## Table of density of states at the Fermi level and volume per atom: crystals that contain palladium

Calculated with PBE in SIESTA 5.4.2, the density of states at the Fermi level and volume per atom of 7 crystals that contain palladium are collected in the table below.

| crystal | DOS at the Fermi level (states/eV per atom) | volume per atom (Å³) |
|---|---|---|
| Ni3PdGe4 (Pm) | 0.30 | 14.651 |
| MnFe4Pd2Pt (Pmmm) | 0.81 | 13.819 |
| MnNi4Pd2Pt (Pmmm) | 1.42 | 13.007 |
| MnCo4Pd2Pt (Pmmm) | 1.20 | 13.138 |
| CoPdRuSi6 (I4mm) | 0.41 | 14.893 |
| Ag2Pd (Immm) | 0.29 | 16.996 |
| PdSi (Pnma) | 0.26 | 15.154 |

At 16.996 Å³, the volume per atom of Ag2Pd is the largest in the set, and at 13.007 Å³, that of MnNi4Pd2Pt is the smallest. As the volume per atom increases, the density of states at the Fermi level mostly decreases. The tendency fails for CoPdRuSi6 and Ni3PdGe4. Although CoPdRuSi6 has the larger volume per atom, 14.893 Å³ against 14.651 Å³, its density of states at the Fermi level of 0.41 states/eV per atom is higher than the 0.30 states/eV per atom of Ni3PdGe4. Averaged over the 3 crystals that contain platinum, the volume per atom is 13.321 Å³, against 15.424 Å³ for the rest. Volumes from PBE tend to be slightly above measured values, which makes densities slightly too low.